### Values of volume per atom, density and formation energy calculated for crystals that contain gallium

For 10 crystals that contain gallium, the volume per atom, density and formation energy were calculated with PBEsol. The calculations were performed with Quantum ESPRESSO 7.5, and the results are collected in the table. The mean atomic mass is not a calculated quantity. It follows directly from the chemical formula.

```
crystal,volume per atom (Å³),density (g/cm³),formation energy (eV/atom),mean atomic mass (u)
YAl3Ga2N6 (P3m1),11.9,4.587,-1.1005,33
ScAlGaInN4 (Pm),12.8,5.067,-0.8944,39
AlGaIn2As4 (P3m1),25.4,5.109,-0.2513,78
Ga2InAs2P (I-4m2),23.5,5.122,-0.2683,73
Ga3Sb2P (Imm2),25.3,5.286,-0.1817,81
AlGa4 (P4/nbm),18.3,5.559,0.0457,61
ScAlGa2In2N6 (Cm),13.0,5.609,-0.7084,44
LaYGa2O6 (P4/mmm),11.2,6.849,-2.6392,46
GaInBi2O6 (P-6m2),14.3,8.085,-1.4158,70
Ga2RhRu (Heusler),13.3,10.704,-0.5505,86
```

Where the formation energy is higher, the volume per atom is mostly larger too. Counter to this tendency, the volume per atom of ScAlGaInN4 (12.8 Å³) is smaller than that of GaInBi2O6 (14.3 Å³), even though the formation energy of ScAlGaInN4 is higher (-0.8944 eV/atom vs -1.4158 eV/atom). An additional case in which the trend is not obeyed is given by AlGa4 and AlGaIn2As4. Of the two, the higher formation energy is found for AlGa4, at 0.0457 eV/atom versus -0.2513 eV/atom, while the volume per atom of AlGa4 is smaller, at 18.3 Å³ versus 25.4 Å³. Among the crystals in the table, 3 contain nitrogen. Their mean volume per atom is 12.6 Å³, while that of the others is 18.8 Å³.